**Surface energy, work function and mean nearest-neighbour distance of films with (10-10) faces: calculated values**

Each row of the table is one of 10 films with (10-10) faces. The columns give surface energy, work function and mean nearest-neighbour distance, calculated with PBE and the program VASP.

```
crystal,crystal structure,film,surface energy (J/m²),work function (eV),mean nearest-neighbour distance (Å)
Al(10-10),hcp,14.8 Å,0.830,4.2,2.843
AuSn(10-10),NiAs type,3.8 Å,0.432,4.3,2.795
Al5Mo(10-10),P6_322,8.5 Å,1.906,4.1,2.677
TaCu(10-10),R-3m,6.5 Å,1.875,4.4,2.608
NiTe2(10-10),CdI2 type,10.0 Å,0.396,4.7,2.537
VMoAs2(10-10),P-3m1,8.6 Å,1.320,4.6,2.453
Ni(10-10),hcp,10.8 Å,1.958,4.9,2.446
NaInO2(10-10),R-3m,4.7 Å,1.462,4.2,2.130
Re2C(10-10),P6_3/mmc,9.9 Å,3.561,5.0,2.124
Ti3CN2(10-10),P-3m1,10.5 Å,2.944,3.9,2.021
```

For Re2C(10-10) the work function is 5.0 eV, the largest value in the table. For Ti3CN2(10-10) it is 3.9 eV, the smallest value. Now we compare the work function with the mean nearest-neighbour distance. In this table, no clear relation between them can be seen.